Exercise: electron affinity, ionisation energy and band gap for a set of films with (10-10) faces

Here 11 films with (10-10) faces are set out with their electron affinity, ionisation energy and band gap. None of these figures is measured: each was computed with SCAN in VASP. Before these calculations were made, each structure was relaxed using PBEsol.

| crystal | crystal structure | film | electron affinity (eV) | ionisation energy (eV) | band gap (eV) |
|---|---|---|---|---|---|
| Al6SbAs5(10-10) | P31m | 12.2 Å | 3.85 | 5.480 | 1.6 |
| BN(10-10) | – | 9 Å, B at the surface | 2.37 | 6.597 | 4.2 |
| LiIO3(10-10) | P6_3 | 4.7 Å | 1.73 | 6.530 | 4.8 |
| AlN(10-10) | wurtzite | 8.1 Å | 2.90 | 5.891 | 3.0 |
| CdPbS2(10-10) | R-3m | 3.5 Å | 3.65 | 4.463 | 0.8 |
| AlSb(10-10) | wurtzite | 11.3 Å | 3.84 | 5.037 | 1.2 |
| Al5InSeC3S2(10-10) | – | 10 Å, In at the surface | 3.54 | 4.679 | 1.1 |
| HgS(10-10) | P3_221 | 11.9 Å | 4.37 | 6.175 | 1.8 |
| AlAs(10-10) | wurtzite | 6.9 Å | 3.81 | 5.638 | 1.8 |
| SiGe(10-10) | wurtzite | 6.8 Å, H-capped | 3.47 | 4.755 | 1.3 |
| SiC(10-10) | P6_3mc | 10.7 Å, H-capped | 2.26 | 5.205 | 2.9 |

No crystal in the table exceeds the band gap of LiIO3(10-10), which is 4.8 eV, and none falls below that of CdPbS2(10-10), which is 0.8 eV. Crystals with a larger band gap tend, on the whole, to have a higher ionisation energy as well. Compare SiC(10-10) with HgS(10-10): SiC(10-10) has the larger band gap, 2.9 eV as against 1.8 eV, and yet its ionisation energy (5.205 eV) is lower than that of HgS(10-10) (6.175 eV). If we group together the 3 crystals that contain sulfur, their band gaps average 1.2 eV. The other crystals average 2.6 eV.